This page collects calculated change in volume per atom and distance to the site's neighbours for 8 point defects in crystals that contain phosphorus. The calculations used PBEsol as implemented in the unnamed code.

| crystal | crystal structure | defect | change in volume (%) | mean distance to neighbours (Å) |
|---|---|---|---|---|
| CdGeP2 | I-42d | V-doped, cell of 32 atoms | -0.31 | 2.28 |
| In7As4P3 | R3 | O-doped, cell of 28 atoms | -2.57 | 2.29 |
| In4PN3 | P-43m | S-doped, cell of 32 atoms | 0.03 | 2.50 |
| Nb3P2C | R32 | Se-doped, cell of 24 atoms | 0.88 | 2.53 |
| Ga2InP3 | I-4m2 | Pb-doped, cell of 30 atoms | 1.55 | 2.66 |
| Li3P | P6_3/mmc | 5.56% Ge, +2% biaxial strain in the (0001) plane | 0.47 | 2.70 |
| In5As2P2N | R3m | 25% Se | 2.57 | 2.71 |
| GaPt5P | P4/mmm | Ag-doped, cell of 28 atoms | 0.64 | 2.82 |

Crystals with a larger change in volume per atom mostly have a larger distance to the site's neighbours as well. Se-doped Nb3P2C and Li3P with 5.56% Ge break the pattern. Se-doped Nb3P2C has the larger change in volume per atom, 0.88 % to 0.47 %, but its distance to the site's neighbours is smaller, 2.53 Å to 2.70 Å. Across the table the change in volume per atom ranges from -2.57 % for O-doped In7As4P3 to 2.57 % for In5As2P2N with 25% Se.